Calculated longitudinal speed of sound, Debye temperature and Young's modulus of crystals that contain oxygen

The following table lists 14 crystals that contain oxygen together with their longitudinal speed of sound, Debye temperature and Young's modulus, values that were obtained from SevenNet-0 calculations carried out in SevenNet 0.13.0.

```
crystal    structure  longitudinal speed of sound (km/s)  elastic Debye temperature (K)  Young's modulus (GPa)
NaNO3           R-3c                                4.48                            332                     31
HfGeO4          P2_1                                6.08                            266                     52
KAuSeO6         P312                                4.02                            268                     52
Li2CuAuO2       Fmmm                                3.92                            290                     73
Ba2TiPbO6       Amm2                                4.88                            382                    138
TaIrO4        Pmn2_1                                5.17                            336                    147
MnNiO3           R-3                                6.50                            523                    162
LuTaO4          Cmmm                                5.62                            421                    207
CaHf2PbO6     P4/mmm                                5.78                            434                    212
SrHf2PbO6      Fm-3m                                5.73                            437                    226
IrO2            Pa-3                                5.73                            434                    261
ScAl3O6           R3                                9.41                            821                    272
SiGeSn2O8       Immm                                7.69                            634                    275
LaLuAl2O6     P4/mmm                                6.84                            582                    276
```

Within this set, LaLuAl2O6 has the highest Young's modulus, at 276 GPa, whereas NaNO3 has the lowest Young's modulus, at 31 GPa. On the whole, crystals with a higher Young's modulus also tend to have a higher Debye temperature, although the tendency is not without exceptions. The comparison between IrO2 and MnNiO3 does not fit this picture. The Young's modulus of IrO2 is 261 GPa, higher than the 162 GPa of MnNiO3, but the Debye temperature of IrO2 is lower, at 434 K compared with 523 K.